**Calculated values of maximum shift of a host atom and outward shift of the neighbours for point defects in crystals that contain gold**

The table below lists 7 point defects in crystals that contain gold together with their maximum shift of a host atom and outward shift of the neighbours, all of which were calculated with EAM in LAMMPS.

| crystal | crystal structure | defect | max. shift of a host atom (Å) | mean outward shift of neighbours (Å) |
|---|---|---|---|---|
| Au2Pb | cubic Laves | Pb vacancy, cell of 23 atoms | 0.10 | -0.03 |
| Ti6AgAu | Fm-3m | Ag-on-Ti antisite, cell of 32 atoms | 0.01 | 0.00 |
| Ag3Au | P-6m2 | Ag vacancy (next to 9 Ag and 3 Au), cell of 35 atoms | 0.04 | -0.03 |
| Au3Pt5 | I4/mmm | Pt-on-Au antisite (next to 4 Au and 8 Pt), cell of 32 atoms | 0.04 | -0.03 |
| Au | hcp | Au vacancy, cell of 35 atoms | 0.03 | -0.02 |
| Ag2AuPd | Pmm2 | Ag vacancy (next to 6 Ag, 4 Au and 2 Pd), cell of 31 atoms | 0.07 | -0.04 |
| Ag3Au5 | I4/mmm | Ag vacancy (next to 4 Ag and 8 Au), cell of 31 atoms | 0.09 | -0.05 |

A general trend links the two properties, in that a larger outward shift of the neighbours usually comes with a smaller maximum shift of a host atom. A counterexample is provided by the Pb vacancy in Au2Pb, whose outward shift of the neighbours of -0.03 Å is larger than the -0.04 Å of the Ag vacancy in Ag2AuPd, while its maximum shift of a host atom (0.10 Å) is nevertheless larger than the 0.07 Å of the Ag vacancy in Ag2AuPd. The Ag-on-Ti antisite in Ti6AgAu stands out with an outward shift of the neighbours of 0.00 Å, the largest in the table, while the outward shift of the neighbours of the Ag vacancy in Ag3Au5, at -0.05 Å, is the smallest.